This table holds calculated maximum atomic spin moment and maximum gap near the Fermi level for 9 point defects in crystals that contain selenium. The method was HSEsol, run in VASP. All structures had first been relaxed with r2SCAN.

| crystal | crystal structure | defect | max. spin moment of an atom (μB) | max. gap near the Fermi level (eV) |
|---|---|---|---|---|
| KFeSe2 | C2/c | Co-doped, cell of 32 atoms | 3.61 | 1.4 |
| GaCuHg2Se4 | I-4 | Ni-doped, cell of 40 atoms | 1.46 | 0.4 |
| Na2SeO4 | Fddd | Se vacancy, cell of 27 atoms | 1.30 | 3.2 |
| Cd2TeSe | Pmn2_1 | 12.5% Bi | 0.39 | 0.3 |
| Mg2SeS | P3m1 | As-doped, cell of 32 atoms | 0.33 | 1.9 |
| MgZnSe2 | P3m1 | 5.56% Sb | 0.32 | 1.2 |
| MgZnCd4Se6 | Cm | Cd vacancy (site 4 of 4), cell of 35 atoms | 0.27 | 1.4 |
| CdHgSeS | R3m | Cd vacancy, cell of 27 atoms | 0.22 | 0.5 |
| GaInSeS | – | Ga vacancy, sheet, cell of 35 atoms | 0.06 | 1.8 |

Co-doped KFeSe2 has the largest maximum atomic spin moment in the table, at 3.61 μB. The Ga vacancy in GaInSeS has the smallest, at 0.06 μB. The maximum atomic spin moment and the maximum gap near the Fermi level are not clearly related here.